## Elastic constant C33, longitudinal speed of sound, Poisson's ratio and transverse speed of sound of elemental crystals

Calculated elastic constant C33, longitudinal speed of sound, Poisson's ratio and transverse speed of sound are tabulated for 12 elemental crystals. Calculations were done with MEAM in LAMMPS.

| crystal | structure | C33 (GPa) | longitudinal speed of sound (km/s) | Poisson's ratio | transverse speed of sound (km/s) |
|---|---|---|---|---|---|
| C | P6_3/mmc | 1326.9 | 15.42 | 0.2251 | 9.18 |
| Si | P6_3/mmc | 595.8 | 9.66 | 0.1656 | 6.12 |
| Pt | hcp | 381.5 | 4.25 | 0.3799 | 1.87 |
| Pd | P6_3/mmc | 289.5 | 4.69 | 0.3785 | 2.08 |
| Pd | hcp | 287.4 | 4.70 | 0.3755 | 2.10 |
| Zr | P6/mmm | 166.3 | 4.44 | 0.3705 | 2.02 |
| Al | hcp | 124.8 | 6.71 | 0.3189 | 3.46 |
| Y | hcp | 75.4 | 4.13 | 0.2806 | 2.28 |
| Mg | R-3m | 69.9 | 5.96 | 0.2830 | 3.28 |
| Mg | hcp | 69.7 | 5.98 | 0.2817 | 3.29 |
| Li | hcp | 33.6 | 6.20 | 0.3288 | 3.13 |
| Li | R-3m | 31.0 | 6.18 | 0.3232 | 3.16 |

The elastic constant C33 and the longitudinal speed of sound vary independently of each other in this set, as far as can be seen. At 1326.9 GPa, the elastic constant C33 of C is the highest in the table. The lowest is that of Li (R-3m), at 31.0 GPa.